# Calculated surface energy, mean nearest-neighbour distance and density of states near the Fermi level of films that contain boron

The table lists the surface energy, mean nearest-neighbour distance and density of states near the Fermi level of 11 films that contain boron, as calculated with LDA in CP2K.

```json
[
  {"crystal": "AlBSb2(11-20)", "crystal structure": "R3m", "film": "6.1 Å", "surface energy (J/m²)": 0.570, "mean nearest-neighbour distance (Å)": 2.23, "DOS within 0.2 eV of the Fermi level (states/eV per atom)": 0.217},
  {"crystal": "AlMoB(001)", "crystal structure": "Cmcm", "film": "6.2 Å", "surface energy (J/m²)": 3.240, "mean nearest-neighbour distance (Å)": 2.13, "DOS within 0.2 eV of the Fermi level (states/eV per atom)": 0.661},
  {"crystal": "ScBSe3(100)", "crystal structure": "I-4m2", "film": "5.4 Å", "surface energy (J/m²)": 0.950, "mean nearest-neighbour distance (Å)": 2.21, "DOS within 0.2 eV of the Fermi level (states/eV per atom)": 0.543},
  {"crystal": "Co2MoB4(100)", "crystal structure": "Immm", "film": "6.0 Å", "surface energy (J/m²)": 3.603, "mean nearest-neighbour distance (Å)": 1.89, "DOS within 0.2 eV of the Fermi level (states/eV per atom)": 0.479},
  {"crystal": "ZrB12(001)", "crystal structure": "Fm-3m", "film": "3.7 Å", "surface energy (J/m²)": 4.105, "mean nearest-neighbour distance (Å)": 1.73, "DOS within 0.2 eV of the Fermi level (states/eV per atom)": 0.446},
  {"crystal": "NiB(001)", "crystal structure": "Cmcm", "film": "5.9 Å", "surface energy (J/m²)": 3.076, "mean nearest-neighbour distance (Å)": 1.90, "DOS within 0.2 eV of the Fermi level (states/eV per atom)": 0.312},
  {"crystal": "CoB(001)", "crystal structure": "Pnma", "film": "7.8 Å", "surface energy (J/m²)": 3.843, "mean nearest-neighbour distance (Å)": 1.89, "DOS within 0.2 eV of the Fermi level (states/eV per atom)": 0.719},
  {"crystal": "LaCo2B2(100)", "crystal structure": "I4/mmm", "film": "7.1 Å", "surface energy (J/m²)": 2.619, "mean nearest-neighbour distance (Å)": 2.10, "DOS within 0.2 eV of the Fermi level (states/eV per atom)": 0.754},
  {"crystal": "Ni2B(100)", "crystal structure": "I4/mcm", "film": "4.9 Å", "surface energy (J/m²)": 3.294, "mean nearest-neighbour distance (Å)": 1.94, "DOS within 0.2 eV of the Fermi level (states/eV per atom)": 0.583},
  {"crystal": "LaB6(110)", "crystal structure": "Pm-3m", "film": "5.8 Å", "surface energy (J/m²)": 3.197, "mean nearest-neighbour distance (Å)": 1.85, "DOS within 0.2 eV of the Fermi level (states/eV per atom)": 0.433},
  {"crystal": "Ga2BSb2As(100)", "crystal structure": "Imm2", "film": "5.9 Å", "surface energy (J/m²)": 0.680, "mean nearest-neighbour distance (Å)": 2.26, "DOS within 0.2 eV of the Fermi level (states/eV per atom)": 0.227}
]
```

Where the surface energy is higher, the mean nearest-neighbour distance is, as a rule, smaller. An exception is formed by AlMoB(001) and NiB(001): the surface energy of AlMoB(001) (3.240 J/m²) is higher than that of NiB(001) (3.076 J/m²), yet its mean nearest-neighbour distance (2.13 Å) is larger than that of NiB(001) (1.90 Å). The tendency is likewise not followed by Ni2B(100) and LaB6(110). The higher surface energy is found for Ni2B(100) (3.294 J/m², compared with 3.197 J/m² for LaB6(110)), while the mean nearest-neighbour distance of Ni2B(100), 1.94 Å, is larger than that of LaB6(110), 1.85 Å. The mean nearest-neighbour distance ranges from 1.73 Å for ZrB12(001) to 2.26 Å for Ga2BSb2As(100).